**Crystals that contain chlorine and their calculated mean nearest-neighbour distance, band gap and density**

Listed below are the mean nearest-neighbour distance, band gap and density of 17 crystals that contain chlorine. The numbers come from calculations with LDA as the method and Quantum ESPRESSO as the code. As is usual for LDA, the calculated band gaps are likely to be smaller than measured ones.

```
crystal,mean nearest-neighbour distance (Å),band gap (eV),density (g/cm³)
LiAlPCl (R3m),2.28,0.00,1.98
CaMoTe2Cl (I-4m2),2.62,0.00,5.22
TiClF (P6_3/mmc),2.07,0.00,3.10
CaMoSe2Cl (I-4m2),2.52,0.00,4.38
Cr2Cu6BrClO8 (P4mm),1.89,0.00,5.75
Cu2BrCl (R-3m),2.50,0.18,6.23
Cu2BrCl (P3m1),2.27,0.54,5.24
Ba2PCl (R-3m),3.16,0.85,4.33
Tl2TeCl6 (Fm-3m),2.73,2.11,5.38
Mg4AsBrCl4 (Amm2),2.47,2.36,2.71
PbClF (P4/nmm),2.67,3.22,7.63
SrHCl (P4/nmm),2.62,3.53,3.82
PbCl2 (Pnma),2.84,3.56,6.37
LiCl (CsCl type),2.75,4.51,2.19
CsK3Cl4 (Im-3m),3.24,4.89,3.10
CaCl2 (rutile),2.67,5.06,2.33
KCl (CsCl type),3.14,5.17,2.60
```

In most pairs of crystals, the one with the larger band gap also has the larger mean nearest-neighbour distance. The band gap of CaCl2 is larger than that of Ba2PCl, 5.06 eV compared with 0.85 eV, and still its mean nearest-neighbour distance is smaller: 2.67 Å for CaCl2, 3.16 Å for Ba2PCl. Splitting the table into the 3 crystals that contain copper and the rest gives mean band gap values of 0.24 eV and 2.52 eV.